### Maximum atomic spin moment and gap between filled and empty levels of point defects in crystals that contain nitrogen: calculated values

Each row of the table is one of 9 point defects in crystals that contain nitrogen. The columns give maximum atomic spin moment and gap between filled and empty levels, calculated with HSE06 and the program VASP. The geometries used here come from an earlier relaxation with PBE.

| crystal | crystal structure | defect | max. spin moment of an atom (μB) | gap between filled and empty levels (eV) |
|---|---|---|---|---|
| Si5GeN8 | I-4 | Si vacancy (site 1 of 2), cell of 27 atoms | 0.6 | 1.472 |
| BN | I-4m2 | N vacancy, −2% biaxial strain in the (001) plane, cell of 31 atoms | 0.1 | 1.236 |
| Si2GeN4 | Pm | Ge vacancy (site 1 of 2), cell of 27 atoms | 0.6 | 0.939 |
| Al2Ga4P3N3 | P3m1 | P-on-Ga antisite (site 2 of 4), cell of 36 atoms | 0.0 | 0.134 |
| LiH2N | I-4 | Li vacancy (4-fold site), cell of 31 atoms | 0.2 | 0.128 |
| Si3N4 | P6_3/m | N vacancy (site 1 of 2), cell of 27 atoms | 0.1 | 0.000 |
| ScAlN2 | P3m1 | far pair of S dopants, cell of 36 atoms | 0.2 | 0.000 |
| CdGeAsN | P3m1 | Ge vacancy, cell of 35 atoms | 0.7 | 0.000 |
| ScAlGa2N4 | R3m | Ga vacancy (site 2 of 2), +0.8% biaxial strain in the (0001) plane, cell of 31 atoms | 0.4 | 0.000 |

Now we compare the maximum atomic spin moment with the gap between filled and empty levels. In this table, no clear relation between them can be seen. Look at the column for the maximum atomic spin moment. Its largest entry, 0.7 μB, is that of the Ge vacancy in CdGeAsN. Its smallest entry, 0.0 μB, is that of the P-on-Ga antisite in Al2Ga4P3N3.